### Calculation results for niobium vacancies, outward shift of the neighbours, maximum shift of a host atom, density of states near the Fermi level and defect formation energy

The table lists the outward shift of the neighbours, maximum shift of a host atom, density of states near the Fermi level and defect formation energy of 11 niobium vacancies. All values were calculated with r2SCAN in the unnamed plane-wave code.

| crystal | crystal structure | defect | mean outward shift of neighbours (Å) | max. shift of a host atom (Å) | DOS within 0.4 eV of the Fermi level (states/eV per atom) | defect formation energy (eV) |
|---|---|---|---|---|---|---|
| Ta7Nb9 | Pm-3m | Nb vacancy (next to 8 Nb), cell of 31 atoms | -0.167 | 0.167 | 1.18 | 2.528 |
| TiNbC | P3m1 | Nb vacancy, cell of 26 atoms | 0.061 | 0.107 | 0.75 | 4.652 |
| NbW3 | P4/mmm | Nb vacancy, cell of 31 atoms | -0.048 | 0.048 | 0.53 | 4.979 |
| ScNbC2 | R-3m | Nb vacancy, −0.5% biaxial strain in the (0001) plane, cell of 27 atoms | 0.121 | 0.131 | 0.34 | 9.629 |
| Nb3WSi8 | Immm | Nb vacancy (site 1 of 2), cell of 35 atoms | -0.063 | 0.123 | 0.34 | 4.703 |
| Ti3Nb2CN4 | Cm | Nb vacancy (next to 2 C and 4 N), cell of 29 atoms | 0.038 | 0.142 | 0.31 | 2.110 |
| TaNbVN3 | P-6 | Nb vacancy, cell of 35 atoms | 0.020 | 0.040 | 0.26 | 4.629 |
| Hf3NbC4 | R-3m | Nb vacancy, cell of 31 atoms | 0.084 | 0.088 | 0.24 | 7.532 |
| TaNb3VN5 | P3m1 | Nb vacancy (site 1 of 3), cell of 39 atoms | 0.069 | 0.157 | 0.22 | 3.887 |
| Ta3Nb4VN8 | Cm | Nb vacancy (site 2 of 4), cell of 31 atoms | 0.094 | 0.137 | 0.21 | 4.022 |
| Ta2Nb3N5 | P-6m2 | Nb vacancy (site 2 of 2), cell of 39 atoms | 0.074 | 0.160 | 0.19 | 3.964 |

The Nb vacancy in ScNbC2 has the highest defect formation energy in the table, at 9.629 eV. The Nb vacancy in Ti3Nb2CN4 has the lowest, at 2.110 eV. The maximum shift of a host atom tends to fall as the defect formation energy rises. It is mostly smaller where the defect formation energy is higher. The Nb vacancy in ScNbC2 is an exception. Its defect formation energy is higher than that of the Nb vacancy in TaNbVN3, 9.629 eV against 4.629 eV. Yet its maximum shift of a host atom is larger, 0.131 Å against 0.040 Å. The Nb vacancy in TiNbC and the Nb vacancy in TaNbVN3 have nearly the same defect formation energy, 4.652 eV and 4.629 eV. Their maximum shift of a host atom differs clearly, 0.107 Å against 0.040 Å. The defects considered are neutral. Energies use the pure elements as the source and sink of atoms.